Values for volume per atom and formation energy of 10 crystals of space group I4/mmm come from PBE calculations run in VASP 6.6.1.

```
crystal,volume per atom (Å³),formation energy (eV/atom)
Ca2RuO4,12.76,-2.104
VW4Si10,13.51,-0.358
Er2Mn6As5,16.26,-0.430
Ag2BC2,13.16,1.161
AuPd,16.58,-0.069
SiO2,17.84,-2.802
K2La2Zr3O10,15.55,-3.110
Nd2Ni6As5,16.13,-0.647
Na2Li4CdCl8,21.13,-1.666
Ca2ZnBN3,13.68,-0.701
```

Here the volume per atom and the formation energy look unrelated.